The band gaps below are computed values. We got them with MS2 in VASP, for 6 crystals of space group P2. The structures weren't relaxed with the same method. That was done beforehand with PBE. Everything is calculated except the mean atomic mass. That one you read off the formula.

| crystal | band gap (eV) | mean atomic mass (u) |
|---|---|---|
| ZrTaSi2Ge2 | 0.0 | 78.9 |
| LiInW2O8 | 3.1 | 51.5 |
| ZrHfGe2S8 | 1.6 | 56.0 |
| ZrHfGe2Se8 | 0.9 | 87.2 |
| ZrHfGe2O8 | 3.7 | 45.2 |
| LiAlW2O8 | 3.1 | 44.1 |

The mean atomic mass and the band gap mostly pull in opposite directions. The crystals with the higher mean atomic mass tend to have the smaller band gap. The trend isn't perfect. Compare ZrHfGe2Se8 with ZrTaSi2Ge2. Mean atomic mass: 87.2 u and 78.9 u. Band gap: 0.9 eV and 0.0 eV. So ZrHfGe2Se8 has the higher mean atomic mass, but its band gap is larger.

Split the table. The 3 crystals that contain oxygen have a mean band gap of 3.3 eV. The others have 0.8 eV. Which crystal has the largest band gap? That's ZrHfGe2O8, at 3.7 eV. The smallest belongs to ZrTaSi2Ge2, at 0.0 eV.